This section reports the mean nearest-neighbour distance and surface energy of 8 films that contain titanium. The values were computed at the SevenNet-l3i5+D3(BJ) level using SevenNet.

```
crystal          crystal structure    film  mean nearest-neighbour distance (Å)  surface energy (J/m²)
Ca2Ti2MnO8(110)               C2/m   5.2 Å                                1.916                   1.12
TiO2(101)                 I4_1/amd   7.0 Å                                1.859                   0.75
HfTiO4(001)                   P2_1  15.2 Å                                1.937                   2.69
MgTiO3(001)                   C2/m  12.7 Å                                1.907                   0.96
MgTi2O5(001)                  Cmcm   9.9 Å                                1.849                   1.40
ZrTiO4(100)                   P2_1   9.9 Å                                1.956                   1.53
Ti2GeSnO8(010)                Immm   9.8 Å                                1.915                   1.28
MgHfTiO5(001)                 C2/m  10.1 Å                                1.923                   1.84
```

In general, the mean nearest-neighbour distance rises with the surface energy, though not in every case. The tendency does not hold for MgTi2O5(001) and Ca2Ti2MnO8(110). Of the two, MgTi2O5(001) has the higher surface energy, at 1.40 J/m² compared with 1.12 J/m². Its mean nearest-neighbour distance, however, is smaller: 1.849 Å compared with 1.916 Å. The surface energy ranges from 0.75 J/m² for TiO2(101) to 2.69 J/m² for HfTiO4(001).